For 19 crystals that contain hafnium, the band gaps were calculated with mBJ, using VASP, and are summarised in the table. Structures relaxed previously with PBEsol were used for these calculations. Unlike the other values, the mean atomic mass was not calculated but taken from the formula.

```
crystal             mean atomic mass (u)  band gap (eV)
HfCd2SnO6 (P4/m)                    61.8            3.1
SrHf2PbO6 (I-42m)                   74.8            4.6
Y2Hf2O7 (Fd-3m)                     58.8            5.0
HfGeO4 (P2_12_12)                   52.5            4.8
HfSnO4 (Pmn2_1)                     60.2            3.8
ZrHfGe2O8 (I-4m2)                   45.2            6.1
Sr2ZrHfO6 (Fm-3m)                   54.1            4.8
Sr2HfTiO6 (Fm-3m)                   49.8            3.7
CaHf2ZnO4F4 (Cm)                    50.2            6.0
HfSnO4 (I4_1/a)                     60.2            4.7
HfPtSi (Pnma)                      133.9            0.0
Mg2HfTiO6 (P4/mmm)                  37.1            3.6
SrHfO3 (I4/mcm)                     62.8            5.7
HfZnCdSnO6 (R3)                     57.1            4.1
SrMgZrHfO6 (Pmm2)                   47.8            4.4
Hf2TiSnO8 (Cm)                      54.3            4.0
Hf2GeO6 (C222)                      58.4            7.3
MgHf2O5 (Cmcm)                      57.7            6.6
HfGe2SnO6 (P4/m)                    53.8            2.4
```

Of the crystals listed, Hf2GeO6 has the largest band gap, at 7.3 eV, and HfPtSi the smallest, at 0.0 eV. Within this set, the band gap cannot be inferred from the mean atomic mass, as no clear relation between them is seen.